Films that contain carbon with their calculated density of states near the Fermi level and work function

For each of 14 films that contain carbon, the table shows the density of states near the Fermi level and work function. These figures were computed with vdW-DF-cx, using SIESTA. Before these calculations, the structures had been relaxed with PBEsol.

| crystal | crystal structure | film | DOS within 0.2 eV of the Fermi level (states/eV per atom) | work function (eV) |
|---|---|---|---|---|
| TiNb4AlC2(11-20) | P-6m2 | 4.6 Å | 0.8 | 3.38 |
| Si3Sn2C(010) | Imm2 | 5.9 Å | 0.7 | 4.53 |
| TaV2MoC4(010) | C2/m | 7.5 Å | 0.6 | 4.32 |
| VMoC2(10-10) | R-3m | 4.3 Å | 0.5 | 4.35 |
| Ti4CN(100) | I-4m2 | 8.3 Å | 0.5 | 3.11 |
| ZrTa2C3(10-10) | P-3m1 | 5.5 Å | 0.5 | 4.22 |
| TaNb3C4(11-20) | R-3m | 7.9 Å | 0.5 | 3.79 |
| TiNbCN(11-20) | P3m1 | 5.9 Å | 0.5 | 3.40 |
| HfTiCN(11-20) | R3m | 6.3 Å | 0.4 | 3.12 |
| Ti2Si2GeC(001) | – | 9 Å, C at the surface | 0.4 | 4.03 |
| Si2Ge2SnC(010) | Imm2 | 7.7 Å | 0.4 | 4.91 |
| TaSiC2(10-10) | P6_3mc | 13.9 Å | 0.2 | 4.66 |
| Hf2TaSi3C6(11-20) | – | 10 Å, Ta at the surface | 0.2 | 3.66 |
| TiC(10-10) | P6_3/mmc | 9.3 Å | 0.1 | 3.46 |

Among these crystals, Si2Ge2SnC(010) has the largest work function (4.91 eV) and Ti4CN(100) the smallest work function (3.11 eV). Between the density of states near the Fermi level and the work function, this table shows no clear connection. Of the crystals listed, 3 contain nitrogen. Their mean work function is 3.21 eV, while the remaining crystals average 4.12 eV.